**Calculated density and mean nearest-neighbour distance of crystals of space group P3m1 that contain carbon**

The table below lists the density and mean nearest-neighbour distance of 16 crystals of space group P3m1 that contain carbon, as calculated with SevenNet-0 in SevenNet. It should be kept in mind that the mean atomic mass depends only on the formula and is not a computed result.

```
crystal     mean atomic mass (u)  density (g/cm³)  mean nearest-neighbour distance (Å)
GeC5                        22.1              5.0                                1.612
Si3C5                       18.0              3.3                                1.732
Si3GeC4                     25.6              3.8                                1.822
WSiC2                       59.0              8.5                                1.935
Si2SnC3                     35.2              4.7                                1.948
Ga2CO                       41.9              5.5                                1.973
Si5Ge2SnC4                  37.7              4.4                                1.987
ZrHf2SiC4                   65.5              7.5                                2.056
BaGeCO                      59.5              5.6                                2.078
TaVC                        81.3             10.5                                2.089
ZrSi5Ge3C3                  40.5              4.1                                2.092
TiNbC                       50.9              6.2                                2.139
TiMo3CN3                    48.7              7.9                                2.170
Ta2VCN2                     75.5             11.8                                2.188
TaMoCN                      75.7             11.6                                2.206
Ta2NbCN2                    82.5             12.1                                2.225
```

Of the crystals listed, Ta2NbCN2 has the largest mean nearest-neighbour distance (2.225 Å), while GeC5 has the smallest mean nearest-neighbour distance (1.612 Å). Crystals with a higher mean atomic mass are generally found to have a larger mean nearest-neighbour distance as well, although the trend is not followed in every case. An exception to this is found in WSiC2 and ZrSi5Ge3C3. The mean atomic mass of WSiC2 is higher (59.0 u against 40.5 u), yet its mean nearest-neighbour distance is smaller, at 1.935 Å compared with 2.092 Å.